# Table of distance to the site's neighbours, change in volume per atom, density of states near the Fermi level and substitution energy for tin-doped crystals

The following 10 tin-doped crystals were calculated with PBEsol. The program was the unnamed code. The table shows their distance to the site's neighbours, change in volume per atom, density of states near the Fermi level and substitution energy.

| crystal | crystal structure | defect | mean distance to neighbours (Å) | change in volume (%) | DOS within 0.4 eV of the Fermi level (states/eV per atom) | substitution energy (eV) |
|---|---|---|---|---|---|---|
| Nb2WSi3C6 | P3m1 | Sn-doped, cell of 48 atoms | 2.37 | 4.00 | 0.31 | 5.68 |
| Zr2Ti3N5 | R-3m | Sn-doped, cell of 40 atoms | 2.17 | 1.82 | 0.40 | 6.50 |
| V3Ge | Pm-3n | Sn-doped, cell of 32 atoms | 2.72 | 1.63 | 1.25 | 1.18 |
| BaGa2 | P4/nmm | Sn-doped, cell of 24 atoms | 2.87 | 1.52 | 0.32 | −0.22 |
| Th4AsP3 | Im-3m | Sn-doped, cell of 32 atoms | 3.13 | 1.44 | 0.72 | 2.31 |
| TiPt3 | Cu3Au type | Sn-doped, cell of 32 atoms | 2.82 | 1.21 | 0.93 | 1.93 |
| TaNbC2 | Pmma | Sn-doped, cell of 32 atoms | 2.28 | 1.03 | 0.38 | 5.65 |
| In3Sb2P | P3m1 | Sn-doped, cell of 24 atoms | 2.83 | 1.01 | 0.13 | 0.51 |
| InRh | CsCl type | Sn-doped, cell of 32 atoms | 2.72 | 0.15 | 0.54 | 0.12 |
| Sc2BiP | P6_3/mmc | Sn-doped, cell of 32 atoms | 3.04 | −0.48 | 0.61 | 0.10 |

Among these crystals, the density of states near the Fermi level of Sn-doped V3Ge is highest, namely 1.25 states/eV per atom. That of Sn-doped In3Sb2P is lowest, namely 0.13 states/eV per atom. In this table, the distance to the site's neighbours and the density of states near the Fermi level show no clear relation.

Here the defects carry no charge. Their energies are referenced to the pure elements, with which atoms are exchanged.